## The electron affinity, mean nearest-neighbour distance, band gap and surface energy of films with (11-20) faces

The table lists the calculated electron affinity, mean nearest-neighbour distance, band gap and surface energy of 8 films with (11-20) faces, obtained at the r2SCAN level with VASP 6.6.1.

| crystal | crystal structure | film | electron affinity (eV) | mean nearest-neighbour distance (Å) | band gap (eV) | surface energy (J/m²) |
|---|---|---|---|---|---|---|
| MgBeSe2(11-20) | P3m1 | 9.7 Å | 2.5 | 2.2865 | 3.61 | 0.33 |
| Zn2TeSe(11-20) | R3m | 4.1 Å | 2.9 | 2.4297 | 2.89 | 0.26 |
| CdPbTeS(11-20) | R3m | 4.2 Å | 3.3 | 2.6267 | 2.04 | 0.15 |
| MgPbSeS(11-20) | P-6m2 | 7.9 Å | 3.4 | 2.6424 | 2.00 | 0.25 |
| In4CdP4Se(11-20) | R3m | 4.2 Å | 3.5 | 2.4862 | 2.11 | 0.52 |
| AlGaAsP(11-20) | P3m1 | 7.9 Å | 3.7 | 2.3582 | 1.98 | 0.76 |
| AlInO3(11-20) | R3m | 9.7 Å | 4.0 | 1.8919 | 1.86 | 1.47 |
| InN(11-20) | wurtzite | 7.1 Å | 4.8 | 2.1027 | 0.70 | 1.50 |

Where the band gap was larger, the electron affinity was usually smaller. The tendency did not hold for In4CdP4Se(11-20) and CdPbTeS(11-20). Although In4CdP4Se(11-20) had the larger band gap, 2.11 eV against 2.04 eV, its electron affinity was larger (3.5 eV against 3.3 eV).

Among these crystals, MgBeSe2(11-20) had the largest band gap, at 3.61 eV, and InN(11-20) the smallest, at 0.70 eV. For the 4 crystals that contain selenium, the average band gap was 2.65 eV. The remaining crystals averaged 1.65 eV.